Table of density and density of states near the Fermi level, crystals of four elements

The table below lists density and density of states near the Fermi level for 8 crystals of four elements, calculated with rVV10 in the unnamed plane-wave code.

| crystal | density (g/cm³) | DOS within 0.2 eV of the Fermi level (states/eV per atom) |
|---|---|---|
| AlBAsN (P3m1) | 3.8 | 0.15 |
| AlBPN (P3m1) | 2.7 | 0.22 |
| Si4Ge2SnC3 (P3m1) | 4.5 | 0.23 |
| TiSn2Se2S4 (C2/m) | 4.5 | 0.23 |
| WSnSe2S2 (Cm) | 6.0 | 0.25 |
| MoSnSe3S (P3m1) | 5.8 | 0.39 |
| NbSnTeSe3 (P3m1) | 6.2 | 0.65 |
| Re2TeSe2S (P3m1) | 8.9 | 0.80 |

Density of states near the Fermi level tends to follow density: the entries with a higher density mostly show a higher density of states near the Fermi level. AlBAsN and AlBPN do not fit the tendency. The density of AlBAsN is higher (3.8 g/cm³ against 2.7 g/cm³), while its density of states near the Fermi level is lower (0.15 states/eV per atom against 0.22 states/eV per atom).